# The density of states near the Fermi level and defect formation energy of point defects in crystals that contain gallium from calculation

Each row of the table is one of 7 point defects in crystals that contain gallium. The columns give the density of states near the Fermi level and defect formation energy. All entries were obtained with PBEsol in VASP 6.6.1.

| crystal | crystal structure | defect | DOS within 0.4 eV of the Fermi level (states/eV per atom) | defect formation energy (eV) |
|---|---|---|---|---|
| GaRu | P4/mmm | Ru-on-Ga antisite, −1.5% biaxial strain in the (001) plane, cell of 32 atoms | 0.9 | 2.4 |
| GaMo2C | P6_3/mmc | Mo vacancy, cell of 31 atoms | 0.5 | 1.4 |
| GaInAsN | P3m1 | Ga-on-As antisite, cell of 36 atoms | 0.1 | 1.4 |
| GaInSb2 | Cm | In vacancy (10-fold site), cell of 31 atoms | 0.4 | 0.7 |
| La2Al2GaAs | Imm2 | As-on-Ga antisite, cell of 30 atoms | 0.4 | -0.2 |
| Al4Ga2PN5 | P3m1 | N interstitial, cell of 37 atoms | 0.1 | -0.8 |
| AlGa3P2N2 | P3m1 | Al-on-Ga antisite (site 1 of 3), +2.4% biaxial strain in the (0001) plane, cell of 32 atoms | 0.1 | -1.1 |

The highest defect formation energy in the table belongs to the Ru-on-Ga antisite in GaRu, with 2.4 eV. The lowest belongs to the Al-on-Ga antisite in AlGa3P2N2, with -1.1 eV. The table shows a tendency. A higher density of states near the Fermi level usually comes with a higher defect formation energy.

The As-on-Ga antisite in La2Al2GaAs does not fit this pattern when set beside the Ga-on-As antisite in GaInAsN. Its density of states near the Fermi level is higher, 0.4 states/eV per atom against 0.1 states/eV per atom. Its defect formation energy is lower, -0.2 eV against 1.4 eV. The mean defect formation energy is -0.7 eV for the 3 crystals that contain aluminium. For the rest it is 1.5 eV.

The defect energies assume neutral defects. Atoms added or removed are exchanged with the pure elements.